For 6 crystals with the Heusler structure, the lattice parameter a and degree of spin polarisation near the Fermi level were calculated with PBE, using VASP 6.6.1. The results are collected in the following table.

```
crystal,a (Å),degree of spin polarisation (%)
Ca2NdIn,8.048,83
TbInAu2,7.042,71
Ni2WSb,6.150,15
VPd2Pb,6.550,55
Zr2MnAl,6.586,4
Co2AgSn,6.170,54
```

The largest lattice parameter a in the table was that of Ca2NdIn, 8.048 Å, and the smallest was that of Ni2WSb, 6.150 Å. Where the lattice parameter a was larger, the degree of spin polarisation near the Fermi level was mostly higher too. This did not hold for Zr2MnAl and Co2AgSn. The lattice parameter a of Zr2MnAl was larger (6.586 Å against 6.170 Å), while its degree of spin polarisation near the Fermi level was lower (4 % against 54 %). The lattice parameter a of Ni2WSb, 6.150 Å, lay close to that of Co2AgSn, 6.170 Å. Their degree of spin polarisation near the Fermi level, on the other hand, was clearly different: 15 % against 54 %.